### Results for crystals of space group Amm2: net spin moment per atom and density of states near the Fermi level

Calculations with PBE, carried out in SIESTA, provided the net spin moment per atom and density of states near the Fermi level of the 15 crystals of space group Amm2 given in the table. Structural relaxation was carried out with PBEsol before the calculations reported here.

```
crystal      net moment per atom (μB)  DOS within 0.2 eV of the Fermi level (states/eV per atom)
Fe4Co2NiPt                      1.922                                                      0.805
In2Co3Ni                        0.686                                                      1.330
TiAlBi2O6                       0.048                                                      0.345
Co3NiSn2                        0.482                                                      1.227
Nb2CrWN4                        0.192                                                      0.362
Co3PtSi4                        0.168                                                      0.569
Al2Co3Ni                        0.647                                                      0.905
Fe2Ni2Pd3Pt                     1.153                                                      0.739
Fe5Co3NiPt                      1.875                                                      0.924
FeNi3B4                         0.120                                                      0.392
Co2Pd4Si3                       0.094                                                      0.583
Fe3CoNiPd                       1.757                                                      0.817
Co5Ru                           1.166                                                      1.118
VMnB2                           0.364                                                      0.641
Co3NiSi2                        0.249                                                      0.908
```

Where the density of states near the Fermi level is higher, the net spin moment per atom is mostly larger too. Counter to this tendency, the net spin moment per atom of Co3NiSn2 (0.482 μB) is smaller than that of Fe4Co2NiPt (1.922 μB), even though the density of states near the Fermi level of Co3NiSn2 is higher (1.227 states/eV per atom vs 0.805 states/eV per atom). Averaged over the 10 crystals that contain cobalt, the density of states near the Fermi level is 0.919 states/eV per atom. For the other crystals, the average is 0.496 states/eV per atom. A similar density of states near the Fermi level does not imply a similar net spin moment per atom, as the comparison of Fe5Co3NiPt (0.924 states/eV per atom, 1.875 μB) with Co3NiSi2 (0.908 states/eV per atom, 0.249 μB) shows.